### Volume per atom, density and formation energy of crystals of four elements

We calculated the volume per atom, density and formation energy of 9 crystals of four elements with PET-MAD-S 1.6, running the calculations in UPET 0.3.1. The table gathers the results. Unlike the other values, the mean atomic mass is simply worked out from the formula of each crystal.

| crystal | structure | volume per atom (Å³) | density (g/cm³) | mean atomic mass (u) | formation energy (eV/atom) |
|---|---|---|---|---|---|
| Pb5Te2Se2S | Imm2 | 31.269 | 7.87 | 148 | -0.593 |
| BaPd2SeC | P4mm | 19.884 | 7.37 | 88 | -0.272 |
| Li2PbAsP | P4mm | 21.393 | 5.08 | 65 | -0.153 |
| RbYCdN2 | Ima2 | 24.517 | 4.26 | 63 | -0.392 |
| Li2WGeS6 | R3 | 19.124 | 4.02 | 46 | -0.735 |
| Rb2LiRhF6 | P-3m1 | 15.267 | 4.29 | 39 | -2.665 |
| Zr2Si3GeN8 | Pm | 12.725 | 4.21 | 32 | -1.132 |
| ZnCdC2N4 | R-3m | 11.808 | 4.53 | 32 | -0.096 |
| MgZnSi2N4 | Pc | 10.450 | 4.01 | 25 | -1.201 |

Scanning the density column, you will find the largest value for Pb5Te2Se2S, at 7.87 g/cm³, and the smallest for MgZnSi2N4, at 4.01 g/cm³. In this table, mean atomic mass and density tend to move in the same direction, with a higher mean atomic mass in most cases pairing with a higher density. Li2WGeS6 and ZnCdC2N4 run against this tendency. Li2WGeS6 has the higher mean atomic mass of the two (46 u and 32 u), while its density is lower (4.02 g/cm³ and 4.53 g/cm³). The lower density of Li2WGeS6 comes from how much room its atoms need. The volume per atom is 19.124 Å³ for Li2WGeS6 against 11.808 Å³ for ZnCdC2N4, and this outweighs the heavier atoms of Li2WGeS6. A mean density of 4.25 g/cm³ for the 4 crystals that contain nitrogen stands against 5.73 g/cm³ for all the others. These calculations do not settle whether all of the crystals can be made. Some of them have so far only been studied on paper.